# Notes on density and mean nearest-neighbour distance of crystals with the Heusler structure

The table below lists the density and mean nearest-neighbour distance of 14 crystals with the Heusler structure, which I calculated with SevenNet-l3i5 in SevenNet.

| crystal | density (g/cm³) | mean nearest-neighbour distance (Å) |
|---|---|---|
| CsNa2Bi | 4.598 | 3.5699 |
| MgScZn2 | 4.632 | 2.8557 |
| NbMn2Al | 7.024 | 2.6032 |
| AlFeCo2 | 7.181 | 2.4701 |
| TiMnCo2 | 7.325 | 2.5326 |
| LiGaAg2 | 7.460 | 2.7649 |
| Co2MoSi | 8.183 | 2.5168 |
| MnNi2Sn | 8.734 | 2.6193 |
| TiNbRu2 | 9.200 | 2.7190 |
| ScZn2Au | 9.268 | 2.7886 |
| TiAgRu2 | 9.654 | 2.7140 |
| Ni2RuSn | 10.126 | 2.6186 |
| AlRu2W | 11.792 | 2.6630 |
| LuInAu2 | 13.667 | 2.9992 |

I see no clear relation between mean nearest-neighbour distance and density in this table. Of all entries, CsNa2Bi comes out with the largest mean nearest-neighbour distance (3.5699 Å). The smallest mean nearest-neighbour distance is that of AlFeCo2, at 2.4701 Å.